# Calculated maximum atomic spin moment, density of states near the Fermi level and work function of films that contain copper

This table gives 13 films that contain copper and their maximum atomic spin moment, density of states near the Fermi level and work function. All values come from PBE calculations run in SIESTA. The geometries come from an earlier relaxation with PBEsol.

| crystal | crystal structure | film | max. spin moment of an atom (μB) | DOS within 0.2 eV of the Fermi level (states/eV per atom) | work function (eV) |
|---|---|---|---|---|---|
| Co2Cu(001) | P2/m | 6.1 Å | 1.71 | 0.962 | 4.87 |
| NiCuPd2(110) | – | 8 Å, Cu at the surface | 0.80 | 1.383 | 4.74 |
| CoCu3(001) | Cmcm | 5.3 Å | 1.81 | 0.851 | 4.50 |
| CoNiCu(010) | Imm2 | 5.3 Å | 1.84 | 1.247 | 4.47 |
| Co2NiCu(100) | I4/mmm | 6.9 Å | 1.88 | 1.308 | 4.44 |
| NiCu3(11-20) | R-3m | 3.7 Å | 0.63 | 0.605 | 4.29 |
| MnCu2Sn(100) | Ama2 | 8.5 Å | 3.77 | 0.706 | 4.24 |
| CoCu(11-20) | WC type | 3.7 Å | 1.95 | 1.024 | 4.18 |
| Ni2Cu(100) | I4/mmm | 6.2 Å | 0.68 | 1.466 | 4.14 |
| AlCoCu(110) | half-Heusler | 9.7 Å | 1.13 | 0.828 | 4.08 |
| Co3Cu2(001) | C2/m | 11.8 Å | 1.72 | 0.997 | 4.04 |
| Mn2Cu3(100) | C2/m | 7.3 Å | 4.16 | 0.776 | 3.73 |
| TaCo2Cu(11-20) | P3m1 | 4.0 Å | 1.90 | 0.971 | 3.57 |

The lowest density of states near the Fermi level is found for NiCu3(11-20), with 0.605 states/eV per atom. The highest is found for Ni2Cu(100), with 1.466 states/eV per atom. The maximum atomic spin moment does not follow the density of states near the Fermi level in any clear way here. The mean density of states near the Fermi level is 1.202 states/eV per atom for the 5 crystals that contain nickel. It is 0.889 states/eV per atom for the rest.